We calculated the bulk modulus and minimum optical phonon frequency of 14 crystals of space group R-3m with SevenNet-0 in SevenNet. The results are collected in the table below.

\begin{tabular}{lrr}
\hline
crystal & bulk modulus (GPa) & min. optical phonon at Γ (cm⁻¹) \\
\hline
CrMoC2 & 251.0 & -90.42 \\
Nb7Pt6 & 205.9 & 32.53 \\
Al4Ni2IrRu & 204.8 & 84.05 \\
Zr2NO & 202.6 & 128.11 \\
Ga5Co2Ru3 & 182.7 & 75.14 \\
Mg2Ti3GaO8 & 153.7 & -40.63 \\
AlCu & 109.2 & 170.14 \\
Sc4Al2CuIr & 92.0 & 24.63 \\
LaY4As5 & 71.3 & 49.82 \\
AgSbF4 & 63.9 & -184.11 \\
Na2Hf3Cl8 & 39.6 & -99.03 \\
LiBiTe2 & 32.4 & 54.25 \\
Na2V3Cl8 & 22.0 & 62.65 \\
TiSn3Te8 & 11.6 & 19.65 \\
\hline
\end{tabular}

In this table, the minimum optical phonon frequency and the bulk modulus show no clear relation. Negative values in the phonon table are the usual way of writing imaginary frequencies. Their presence means the structure, as given, is not a stable one.